The table below lists formation energy and volume per atom for 9 crystals of space group P-6m2 that contain sulfur, all calculated with MACE-MPA-0 in MACE.

```
crystal    formation energy (eV/atom)  volume per atom (Å³)
LiScS2                          −1.60                21.161
BaLa3As3S                       −1.45                34.478
SrLa3As3S                       −1.45                33.652
CaLa3As3S                       −1.41                32.921
Al2GaInS6                       −0.57                20.952
Zn2SeS                          −0.44                17.954
Li6CS                           −0.30                12.054
MnCoSeS                         −0.29                15.895
CoCuS2                          −0.12                15.867
```

For Li6CS the volume per atom is 12.054 Å³, the smallest in the set, whereas BaLa3As3S reaches 34.478 Å³, the largest. Mostly, the crystals with a larger volume per atom show a lower formation energy.

BaLa3As3S goes against this: its volume per atom is larger than that of LiScS2 (34.478 Å³ against 21.161 Å³), yet its formation energy is higher, −1.45 eV/atom against −1.60 eV/atom. Between LiScS2 and Al2GaInS6 there is little difference in volume per atom (21.161 Å³ vs. 20.952 Å³), but a clear one in formation energy (−1.60 eV/atom vs. −0.57 eV/atom).